Results for point defects in crystals that contain aluminium: maximum atomic spin moment and maximum gap near the Fermi level

We calculated maximum atomic spin moment and maximum gap near the Fermi level for 15 point defects in crystals that contain aluminium with PBE. VASP 6.6.1 was used for all runs. The results are listed below.

| crystal | crystal structure | defect | max. spin moment of an atom (μB) | max. gap near the Fermi level (eV) |
|---|---|---|---|---|
| AlGaO3 | R32 | 4.17% N | 0.5 | 2.42 |
| AlGaGeO5 | Pc | Al vacancy (5-fold site), cell of 31 atoms | 0.5 | 2.20 |
| Al3GaB2P6 | Cm | Ni-doped, cell of 36 atoms | 0.3 | 0.22 |
| La2AlGaO6 | R-3 | Pb-doped, cell of 40 atoms | 0.3 | 2.08 |
| Al3GaO6 | R-3 | Pb-doped, cell of 40 atoms | 0.3 | 2.06 |
| Al2SiO5 | P-1 | Zn-doped, cell of 32 atoms | 0.2 | 4.93 |
| Al2O3 | C2/m | H interstitial, cell of 31 atoms | 0.2 | 1.58 |
| Al2TeSe | – | Bi-doped, sheet, cell of 48 atoms | 0.2 | 1.26 |
| InAlN2 | Cm | Si-doped, cell of 36 atoms | 0.2 | 0.36 |
| GaAlP2 | R3m | P vacancy (next to 3 Al and 1 Ga), cell of 27 atoms | 0.2 | 1.11 |
| ScAlO3 | R3c | Si-doped, cell of 40 atoms | 0.2 | 4.65 |
| AlAs | zinc blende | Al-on-As antisite, cell of 32 atoms | 0.1 | 0.55 |
| Al2GaN3 | Cm | Hg-doped, cell of 36 atoms | 0.1 | 2.24 |
| AlInCdO4 | Imma | Cd-on-In antisite, cell of 28 atoms | 0.1 | 1.06 |
| AlN | wurtzite | Al interstitial, cell of 49 atoms | 0.0 | 1.96 |

Knowing the maximum gap near the Fermi level of a crystal here says little about its maximum atomic spin moment.